### Density, lattice parameter c and mean nearest-neighbour distance across crystals of space group R32

We ran rSCAN calculations in VASP 6.6.1 on 6 crystals of space group R32, and the table shows the resulting density, lattice parameter c and mean nearest-neighbour distance. While the other values are calculated, the mean atomic mass is read off from the composition given by the formula.

```
crystal  density (g/cm³)  c (Å)  mean nearest-neighbour distance (Å)  mean atomic mass (u)
SiO2                 2.1   7.84                                1.611                 20.03
GeO2                 3.1   8.32                                1.737                 34.88
Ti2TaN3              8.8   8.25                                2.165                 53.12
TaNb2N3             10.3   8.67                                2.229                 68.13
TaMo2N3             11.1   8.53                                2.189                 69.15
TaW2N3              15.8   8.61                                2.196                 98.44
```

On the whole, the mean nearest-neighbour distance follows the lattice parameter c: where the lattice parameter c is larger, the mean nearest-neighbour distance tends to be larger too. The tendency does not hold for GeO2 and Ti2TaN3. Although the lattice parameter c of GeO2 is larger (8.32 Å against 8.25 Å), its mean nearest-neighbour distance is smaller than that of Ti2TaN3 (1.737 Å against 2.165 Å). Of all the crystals in the table, TaNb2N3 has the largest mean nearest-neighbour distance at 2.229 Å, while SiO2 has the smallest at 1.611 Å.